**Formation energy and Poisson's ratio computed for crystals with the rock-salt structure that contain tellurium**

The following data cover 6 crystals with the rock-salt structure that contain tellurium. For each crystal they give the formation energy and Poisson's ratio, calculated with PBEsol in SIESTA.

| crystal | formation energy (eV/atom) | Poisson's ratio |
|---|---|---|
| BaTe | -1.90 | 0.2636 |
| MgTe | -0.86 | 0.2204 |
| PbTe | -0.40 | 0.2460 |
| CdTe | -0.25 | 0.3233 |
| HgTe | -0.15 | 0.3447 |
| ZnTe | -0.12 | 0.3170 |

Of the crystals listed, HgTe has the highest Poisson's ratio, at 0.3447. The lowest Poisson's ratio belongs to MgTe, at 0.2204. The data show a tendency for the Poisson's ratio and the formation energy to move together. A crystal with a higher Poisson's ratio mostly has a higher formation energy. One exception concerns BaTe and MgTe. Of the two, BaTe has the higher Poisson's ratio, at 0.2636 compared with 0.2204. Its formation energy of -1.90 eV/atom is nevertheless lower than the -0.86 eV/atom found for MgTe. In the series ZnTe 0.3170, CdTe 0.3233, HgTe 0.3447, one element moves down a group while the rest stays fixed. The Poisson's ratio rises at every step.